Results for crystals of space group P-3m1 that contain silicon: formation energy, density of states near the Fermi level and volume per atom

The values of formation energy, density of states near the Fermi level and volume per atom shown here for 14 crystals of space group P-3m1 that contain silicon were obtained from calculations with PBEsol, run in Quantum ESPRESSO 7.5.

| crystal | formation energy (eV/atom) | DOS within 0.2 eV of the Fermi level (states/eV per atom) | volume per atom (Å³) |
|---|---|---|---|
| ZnCu2SiO4 | -1.053 | 0.354 | 10.6 |
| LiCuSi2B2 | 0.144 | 0.153 | 12.0 |
| Co2NiSi6 | -0.551 | 0.227 | 12.6 |
| CoNi2Si6 | -0.509 | 0.173 | 12.7 |
| Co2RuSi6 | -0.480 | 0.348 | 13.2 |
| CoIr2Si6 | -0.540 | 0.319 | 14.3 |
| CoPd2Si6 | -0.380 | 0.193 | 14.5 |
| CoPt2Si6 | -0.530 | 0.178 | 14.7 |
| AlPd2Si2 | -0.410 | 0.389 | 15.3 |
| CaAl2Si2 | -0.310 | 0.146 | 20.6 |
| SrAl2Si2 | -0.307 | 0.149 | 22.1 |
| Ba2SrSi6 | -0.420 | 0.307 | 23.9 |
| SrCd2Si2 | -0.026 | 0.588 | 24.1 |
| SrSi2Sn2 | -0.156 | 0.263 | 25.9 |

Sorting the crystals by density of states near the Fermi level does not bring any clear order into their formation energies.